Crystals that contain iodine and their band gaps

The following table gives the band gaps of 6 crystals that contain iodine, as calculated with LDA in FLEUR. The mean atomic mass required no calculation of the crystal and was obtained from the formula alone.

| crystal | mean atomic mass (u) | band gap (eV) |
|---|---|---|
| Li2ICl (R-3m) | 44.1 | 3.157 |
| Na2ICl (R-3m) | 52.1 | 2.968 |
| RbPbI2Br (Pmmm) | 125.3 | 1.784 |
| Ag2ICl (R-3m) | 94.5 | 0.231 |
| Au2ICl (R-3m) | 139.1 | 0.000 |
| Cu2ICl (R-3m) | 72.4 | 0.000 |

The mean atomic mass and the band gap tended to move in opposite directions: where the mean atomic mass was higher, the band gap was usually smaller. A comparison of RbPbI2Br and Cu2ICl gave a contrary result: RbPbI2Br had a higher mean atomic mass (125.3 u, against 72.4 u for Cu2ICl), but its band gap was larger (1.784 eV, against 0.000 eV). No uniform direction of change in the band gap was found down the group, as the series Cu2ICl 0.000 eV, Ag2ICl 0.231 eV, Au2ICl 0.000 eV showed.